Each row gives density, volume per atom and formation energy for one of 13 crystals of three elements. The values come from PET-MAD-S 1.6 calculations in UPET 0.3.1.

| crystal | structure | density (g/cm³) | volume per atom (Å³) | formation energy (eV/atom) |
|---|---|---|---|---|
| SiGe6Sn | Pm | 5.035 | 24.0 | 0.055 |
| CdGeB4 | Pmmm | 5.821 | 10.9 | 0.552 |
| ZrPtSi | half-Heusler | 9.166 | 19.0 | −1.121 |
| Ga2PN | Pmc2_1 | 4.977 | 15.4 | −0.413 |
| MgBeS4 | P2_1/c | 2.718 | 16.5 | −0.811 |
| Cd2SeS | R3m | 5.157 | 27.0 | −0.789 |
| Li2AuCl3 | P-3m1 | 4.786 | 18.3 | −1.335 |
| GaAlAs2 | P1 | 4.470 | 22.9 | −0.517 |
| Zr2Se3S | P2_1 | 5.397 | 23.2 | −1.540 |
| La2CdTe4 | I-42d | 6.564 | 32.5 | −1.423 |
| GaB3P4 | Cm | 3.470 | 13.5 | −0.336 |
| Ta3Nb3Ga2 | Pmm2 | 11.557 | 17.3 | −0.214 |
| CuPtSn2 | P-3m1 | 10.470 | 19.7 | −0.314 |

The density does not follow the volume per atom in any clear way in these data. The density follows from two numbers: the mean atomic mass in u and the volume per atom in Å³. Divide the first by the second and multiply by 1.6605. The result is in g/cm³.